## Table of Young's modulus and bulk modulus for crystals that contain gallium

All values of Young's modulus and bulk modulus in this table come from PBEsol calculations performed with VASP on 13 crystals that contain gallium.

```
crystal            Young's modulus (GPa)  bulk modulus (GPa)
GaIn2As2P (P-4m2)                   81.6                  63
GaNi2Bi (Pmc2_1)                   108.1                 112
Ga4InSb5 (I-4)                      70.8                  49
Al2GaAsN2 (P3m1)                   121.3                 123
Ga2AsP (I-42d)                     119.6                  77
AlGa4AsP4 (R3m)                    123.8                  82
GaMo3 (Pm-3n)                      326.8                 249
ScAl2GaN4 (I-4)                    204.2                 181
Ga2Mo3 (P4/mbm)                    259.7                 220
AlGaCo2 (Heusler)                  249.7                 199
Ga2AsP (P3m1)                      117.4                  76
SrGaGeH (P3m1)                     100.3                  52
Ga2SbAsN2 (P3m1)                    93.0                  90
```

Of all entries, Ga4InSb5 has the lowest bulk modulus at 49 GPa, whereas GaMo3 reaches 249 GPa, the highest bulk modulus listed. Moving to entries with a higher bulk modulus, one usually finds that the Young's modulus is higher as well.

An exception is Ga2SbAsN2: its bulk modulus (90 GPa) is higher than that of Ga2AsP (P3m1) (76 GPa), yet its Young's modulus, 93.0 GPa, is lower than that of Ga2AsP (P3m1) (117.4 GPa). A mean bulk modulus of 74 GPa is found for the 4 entries that contain phosphorus, while the remaining entries give 142 GPa.